Results on lattice parameter b, net spin moment per atom, lattice parameter a and degree of spin polarisation near the Fermi level for crystals of space group P2/m that contain platinum

This report covers 8 crystals of space group P2/m that contain platinum. Their lattice parameter b, net spin moment per atom, lattice parameter a and degree of spin polarisation near the Fermi level were obtained from PBEsol calculations carried out in Quantum ESPRESSO and are given in the following table.

```
crystal      b (Å)  net moment per atom (μB)  a (Å)  degree of spin polarisation (%)
FeCoNiPt    2.6315                     1.380  4.346                               58
CoPd2Pt     2.7058                     0.742  4.650                               58
FeNiPt2     2.6932                     1.079  4.520                               60
Co5Pt       2.5553                     1.465  4.347                               68
Co4NiCu2Pt  2.5574                     0.968  4.303                               69
Ni2PdPt     2.6637                     0.520  4.452                               70
CoNi2Pt     2.5977                     0.866  4.371                               71
CoNiPdPt    2.6613                     0.824  4.476                               72
```

The lattice parameter b ranges from 2.5553 Å for Co5Pt to 2.7058 Å for CoPd2Pt. A larger lattice parameter b is, for the most part, accompanied by a larger lattice parameter a. FeCoNiPt and Co5Pt form an exception: the larger lattice parameter b belongs to FeCoNiPt (2.6315 Å, compared with 2.5553 Å), whereas its lattice parameter a (4.346 Å) is smaller than that of Co5Pt (4.347 Å). A distinction can be drawn between the 3 crystals that contain palladium, with a mean lattice parameter b of 2.6769 Å, and the rest, with 2.6070 Å.